The following table holds calculated values of the static permittivity, band gap and volume per atom for 6 crystals of two elements. The calculations were done with SOGGA in VASP 6.6.1.

```
crystal        static relative permittivity  band gap (eV)  volume per atom (Å³)
HfO2 (rutile)                            26          3.897                 12.29
Y2O3 (R-3c)                              16          4.346                 14.19
TeO3 (R-3c)                              14          1.361                 11.60
GeO2 (rutile)                            14          1.647                  9.37
SiO2 (rutile)                            10          5.339                  7.83
Al2O3 (R-3c)                             10          5.995                  8.54
```

The volume per atom and the static permittivity broadly rise together: the crystals with a larger volume per atom mostly have a higher static permittivity. An exception is seen with Y2O3 and HfO2: Y2O3 has the larger volume per atom (14.19 Å³ against 12.29 Å³), yet its static permittivity (16) is lower than that of HfO2 (26).